For this table we took 8 crystals of space group Pm-3m that contain bromine and ran PBEsol calculations in VASP to get their volume per atom, linear thermal expansion coefficient at 300 K and Young's modulus.

```
crystal,volume per atom (Å³),linear thermal expansion at 300 K (×10⁻⁶/K),Young's modulus (GPa)
Na4I3Br,31.149,45.8,24.9
K4I3Br,41.401,44.9,16.6
Rb4I3Br,46.754,44.0,14.4
RbK3Br4,36.596,40.0,19.8
Rb3KBr4,39.029,40.0,18.4
Cs3RbBr4,45.262,39.4,15.4
Na4BrCl3,22.941,38.5,36.6
Ag4BrCl3,20.881,28.6,24.6
```

Na4BrCl3 stood out with the highest Young's modulus of the set, 36.6 GPa, and Rb4I3Br with the lowest Young's modulus, 14.4 GPa. On the whole, volume per atom and Young's modulus pulled in opposite directions here. Where the volume per atom was larger, the Young's modulus was mostly lower. One exception was Na4I3Br against Ag4BrCl3. Na4I3Br had the larger volume per atom (31.149 Å³ against 20.881 Å³), yet its Young's modulus was higher, 24.9 GPa against 24.6 GPa. Down the group, Na4I3Br 24.9 GPa, K4I3Br 16.6 GPa, Rb4I3Br 14.4 GPa, each step gave a smaller value of Young's modulus than the one before. We grouped together the 4 crystals that contain rubidium. Their Young's modulus averaged 17.0 GPa, while the other crystals averaged 25.7 GPa.